# Computed maximum atomic spin moment and gap between filled and empty levels for point defects in crystals that contain oxygen

Calculated values of the maximum atomic spin moment and gap between filled and empty levels are reported here for 11 point defects in crystals that contain oxygen. All calculations used HSE06 as implemented in VASP. Prior to these calculations, all structures were relaxed using LDA.

| crystal | crystal structure | defect | max. spin moment of an atom (μB) | gap between filled and empty levels (eV) |
|---|---|---|---|---|
| WPbO4 | I4_1/a | W-on-Pb antisite, cell of 24 atoms | 1.730 | 0.830 |
| LiGaO2 | R-3m | Li-on-Ga antisite, cell of 28 atoms | 0.265 | 0.000 |
| Mg2TiGeO6 | R3 | Bi-doped, cell of 40 atoms | 0.185 | 1.375 |
| HfTi3O8 | P2/m | 12.5% N | 0.550 | 1.380 |
| LaYO3 | P3m1 | La vacancy, cell of 29 atoms | 0.313 | 0.215 |
| Li2MnO3 | C2/m | Li vacancy (site 3 of 3), cell of 35 atoms | 2.867 | 0.183 |
| CsKO | half-Heusler | K vacancy, cell of 47 atoms | 0.074 | 0.264 |
| La2Si3O9 | P6_3/m | Ga-doped, cell of 28 atoms | 0.185 | 0.197 |
| Ba3ZrHf2O9 | P4/mmm | Ga-doped, cell of 30 atoms | 0.115 | 0.000 |
| Mg3Zn2CdO6 | P3m1 | 4.17% N | 0.541 | 0.000 |
| Ba2CaWO6 | I4/m | Ba vacancy, cell of 29 atoms | 0.527 | 0.889 |

Within this set, the gap between filled and empty levels shows no consistent dependence on the maximum atomic spin moment.